## Electron mean free path at 300 K, shear modulus, phonon-limited resistivity at 300 K and transverse speed of sound for crystals that contain niobium: calculated values

The following table holds calculated values of the electron mean free path at 300 K, shear modulus, phonon-limited resistivity at 300 K and transverse speed of sound for 7 crystals that contain niobium. The calculations were done with PBEsol in the unnamed code.

```
crystal   structure  electron mean free path at 300 K (nm)  shear modulus (GPa)  resistivity from phonons at 300 K (μΩ cm)  transverse speed of sound (km/s)
Nb4Cu3       P6/mmm                                   3.01                   75                                         42                             2.888
NbMo         P2_1/m                                  13.58                   83                                          5                             2.930
NbRuMoC       P-6m2                                   2.92                  120                                         36                             3.537
TiNbN          P3m1                                   9.42                  112                                         36                             4.075
HfNb5N6       P-6m2                                  10.95                  203                                         24                             4.623
NbMo2CN2       P3m1                                   6.32                  216                                         27                             4.963
TiNb2Si6       C222                                  17.57                  142                                         15                             5.222
```

The highest transverse speed of sound in the table is found for TiNb2Si6 (5.222 km/s), and the lowest for Nb4Cu3 (2.888 km/s). Where the shear modulus is higher, the transverse speed of sound is mostly higher too. Against this tendency, NbRuMoC has a higher shear modulus than TiNbN (120 GPa against 112 GPa) and still a lower transverse speed of sound (3.537 km/s against 4.075 km/s). For the 3 crystals that contain nitrogen, the mean transverse speed of sound is 4.554 km/s. For the remaining ones, it is 3.644 km/s.